This table gives calculated values of the density and volume per atom for 9 crystals that contain silicon. The calculations were carried out with PBEsol in GPAW. The mean atomic mass is not a result of the calculations. It follows directly from the chemical formula.

| crystal | structure | density (g/cm³) | volume per atom (Å³) | mean atomic mass (u) |
|---|---|---|---|---|
| SiSn5 | P3m1 | 5.4 | 31.98 | 103.61 |
| Si2GeN4 | Cc | 4.3 | 10.25 | 26.40 |
| TiNbV2Si4 | Pmmm | 5.4 | 13.76 | 44.37 |
| AlSi2 | R-3m | 2.7 | 17.31 | 27.72 |
| SiGePb2 | P-4m2 | 7.0 | 30.42 | 128.78 |
| Si3Ge4Sn3 | R3m | 4.8 | 25.34 | 73.09 |
| SiSnSb2 | P4/mmm | 7.0 | 23.29 | 97.58 |
| Co2NiPtSi8 | C2/m | 6.1 | 13.48 | 49.69 |
| Si2C | Fd-3m | 3.4 | 10.98 | 22.73 |

In general, the volume per atom is larger where the mean atomic mass is higher, with some exceptions. A case that does not fit is that of Co2NiPtSi8 and AlSi2. The mean atomic mass is 49.69 u for Co2NiPtSi8 and 27.72 u for AlSi2, and the volume per atom is 13.48 Å³ and 17.31 Å³, so the crystal with the higher mean atomic mass here has the smaller volume per atom. The mean volume per atom is 26.87 Å³ among the 3 crystals that contain tin and 16.03 Å³ among those that do not. The values of volume per atom span the interval between Si2GeN4, at 10.25 Å³, and SiSn5, at 31.98 Å³.